# Calculated density, net spin moment per atom and degree of spin polarisation near the Fermi level for crystals of space group Amm2

For 15 crystals of space group Amm2, the density, net spin moment per atom and degree of spin polarisation near the Fermi level were calculated with PBEsol in Quantum ESPRESSO. The results are given below. Some of these crystals exist only on paper. Calculations of this kind do not tell whether all of them can be made.

| crystal | density (g/cm³) | net moment per atom (μB) | degree of spin polarisation (%) |
|---|---|---|---|
| FeCo | 8.707 | 2.17 | 62.7 |
| Fe3CoCuPd | 9.321 | 1.65 | 57.1 |
| Fe2Co2NiPt | 11.547 | 1.62 | 57.6 |
| MnFeCo3Pd3 | 10.019 | 1.56 | 58.7 |
| MnFeNi3Pd3 | 10.039 | 1.19 | 44.7 |
| Mn3Ga2Fe3 | 8.587 | 1.19 | 33.6 |
| MnFePd3Pt3 | 14.761 | 1.09 | 0.5 |
| CoNi2Pd3 | 10.732 | 0.75 | 78.9 |
| SrFeCuO3 | 5.434 | 0.64 | 48.5 |
| TaMnB2 | 10.998 | 0.42 | 34.7 |
| CoPd3Ge2 | 10.070 | 0.28 | 52.6 |
| FeCuBC | 7.339 | 0.27 | 22.3 |
| VMnAl2B2 | 4.881 | 0.11 | 31.6 |
| Hf2VRu3Si3 | 10.036 | 0.10 | 10.8 |
| SrCaRu2O6 | 6.237 | 0.02 | 0.7 |

FeCo shows the largest net spin moment per atom in the table (2.17 μB). The smallest net spin moment per atom belongs to SrCaRu2O6 (0.02 μB). There is a positive tendency: where the degree of spin polarisation near the Fermi level is higher, the net spin moment per atom is usually larger.

One exception is CoNi2Pd3 compared with Fe3CoCuPd. Its degree of spin polarisation near the Fermi level of 78.9 % exceeds the 57.1 % of Fe3CoCuPd, while its net spin moment per atom of 0.75 μB is smaller than the 1.65 μB of Fe3CoCuPd. A mean net spin moment per atom of 1.26 μB is found for the 9 crystals that contain iron. The other crystals average 0.28 μB.